### Crystals of three elements: calculated density and minimum direct gap

For 9 crystals of three elements, the density and minimum direct gap were calculated with revPBE using VASP 6.6.1, and the results are collected in the table. Unlike the other columns, the mean atomic mass did not come from the calculations. It followed directly from the formula.

```
crystal   structure  mean atomic mass (u)  density (g/cm³)  minimum direct gap (eV)
ScBiN2         C2/m                    70            8.018                     0.90
MgCd3Se4       Amm2                    85            4.693                     0.94
Ga4InP5       I-4m2                    55            4.078                     1.14
Zn5HgS6        P3m1                    60            4.567                     0.93
ScInN2         C2/m                    47            6.227                     1.40
Al2SbP          R3m                    52            3.343                     0.35
Ag2BrCl      P4/nmm                    83            5.515                     2.15
Zn5CdS6        P3m1                    53            4.025                     1.57
ScGaN2         C2/m                    36            5.419                     1.44
```

In this set, the minimum direct gap was largest for Ag2BrCl, with 2.15 eV, and smallest for Al2SbP, with 0.35 eV. No clear connection between the density and the minimum direct gap was found in this set.